# Computed formation energy, minimum optical phonon frequency and density of states near the Fermi level for crystals that contain zinc

Computed with LDA (VASP 6.6.1): formation energy, minimum optical phonon frequency and density of states near the Fermi level for 14 crystals that contain zinc.

| crystal | structure | formation energy (eV/atom) | min. optical phonon at Γ (cm⁻¹) | DOS within 0.2 eV of the Fermi level (states/eV per atom) |
|---|---|---|---|---|
| ZnAg | P4/mmm | -0.06 | 164 | 0.236 |
| Zn3SiTe | Pmmm | 0.23 | -98 | 0.303 |
| TiZn6W | P4/mmm | -0.10 | 124 | 0.352 |
| ZnGa | P4/mmm | 0.09 | 87 | 0.373 |
| Zn3Pd2 | P4/mmm | -0.46 | 47 | 0.234 |
| Zn2PdRu | Pmm2 | -0.11 | 76 | 0.706 |
| Na2MgZn | P6_3/mmc | 0.10 | 56 | 0.487 |
| ZnAg3 | Cmmm | -0.03 | 41 | 0.233 |
| HfZn3 | Cu3Au type | -0.21 | 112 | 0.581 |
| ZnAl2 | CdI2 type | 0.01 | 92 | 0.343 |
| NaZn2In2 | I4/mmm | 0.00 | 42 | 0.328 |
| Zn2Si | antifluorite | 0.12 | 136 | 0.218 |
| Sc3ZnO | Pm-3m | -1.63 | 145 | 0.399 |
| Zn2SeS | R-3m | -0.50 | -49 | 0.241 |

The minimum optical phonon frequency says little about the density of states near the Fermi level here. A negative frequency in this table stands for an imaginary one, so the structure is not stable in this form.